The table lists band gap on the k-point mesh and maximum atomic spin moment for 12 crystals of space group C2/m that contain oxygen, calculated with r2SCAN in VASP. The crystal structures were relaxed beforehand with PBE+U. Gaps under 0.1 eV are given as zero. Mean atomic mass: obtained from the formula, not computed.

```
crystal       gap on the k-point mesh (eV)  max. spin moment of an atom (μB)  mean atomic mass (u)
CsNi2O3                               0.00                              1.38                 49.72
NaV4O8                                0.00                              1.65                 27.29
Sr3Ni10O17                            0.00                              1.78                 37.39
Ti2Cr2Bi2O11                          0.00                              2.14                 46.69
Sr2Co3O5                              0.00                              2.52                 43.20
Cr4Cd2O9F2                            0.00                              2.67                 36.16
Li2MnO3                               2.30                              2.88                 19.47
MnCo2MoO8                             0.12                              2.95                 33.06
CrFe3Ag3O8                            0.00                              3.98                 44.74
Fe4Sn2O9F2                            1.59                              4.03                 37.81
Rb6Mn2O5                              0.38                              4.25                 54.05
V2Mn2O7                               0.75                              4.44                 29.43
```

A larger band gap on the k-point mesh mostly goes with a larger maximum atomic spin moment in this set. The tendency does not hold in every case. Compare Li2MnO3 and Rb6Mn2O5: the former has the larger band gap on the k-point mesh (2.30 eV against 0.38 eV), but its maximum atomic spin moment is smaller (2.88 μB against 4.25 μB). Splitting the table into the 4 crystals that contain manganese and the rest gives a mean maximum atomic spin moment of 3.63 μB for the first group and 2.52 μB for the second. Of all entries, V2Mn2O7 has the largest maximum atomic spin moment, 4.44 μB, and CsNi2O3 the smallest maximum atomic spin moment, 1.38 μB.

Some of these crystals exist only on paper, and calculations of this kind do not show which of them can be made.